**Films that contain nitrogen and their computed density of states near the Fermi level and work function**

These are my PBEsol results from CP2K 2026.2 for 13 films that contain nitrogen, listing the density of states near the Fermi level and work function of each. The structures were relaxed beforehand with r2SCAN, not with the method used for these values.

| crystal | crystal structure | film | DOS within 0.2 eV of the Fermi level (states/eV per atom) | work function (eV) |
|---|---|---|---|---|
| BaN2(010) | C2/c | 8.7 Å | 0.54 | 1.8 |
| Zr2HfN3(010) | Immm | 9.1 Å | 0.40 | 2.3 |
| Zr2HfTi3N6(100) | C2/m | 9.3 Å | 0.43 | 2.8 |
| ZrNb2CN2(010) | Immm | 4.5 Å | 0.44 | 3.0 |
| Ta2CN(110) | Cmc2_1 | 4.1 Å | 0.70 | 3.2 |
| ZrTi2CN2(110) | I4/mmm | 8.8 Å | 0.29 | 3.2 |
| Hf4NbC3N2(010) | Imm2 | 9.0 Å | 0.24 | 3.3 |
| ZrHf2TiN4(010) | C2/m | 4.7 Å | 0.48 | 3.4 |
| Hf4CN3(010) | C2/m | 8.0 Å | 0.50 | 3.4 |
| Nb2VCN2(110) | I4/mmm | 6.5 Å | 0.65 | 3.4 |
| Hf2NbVN4(010) | Cm | 6.2 Å | 0.42 | 3.5 |
| TiNbCN(010) | C2/m | 6.1 Å | 0.46 | 3.8 |
| TaMoCN(11-20) | P-6m2 | 4.4 Å | 0.65 | 4.1 |

- Ta2CN(110) has the highest density of states near the Fermi level in the table at 0.70 states/eV per atom, and Hf4NbC3N2(010) has the lowest density of states near the Fermi level at 0.24 states/eV per atom.
- I can't see any clear relation between the density of states near the Fermi level and the work function in this table.
- The 6 crystals that contain hafnium have a mean density of states near the Fermi level of 0.41 states/eV per atom, the others one of 0.53 states/eV per atom.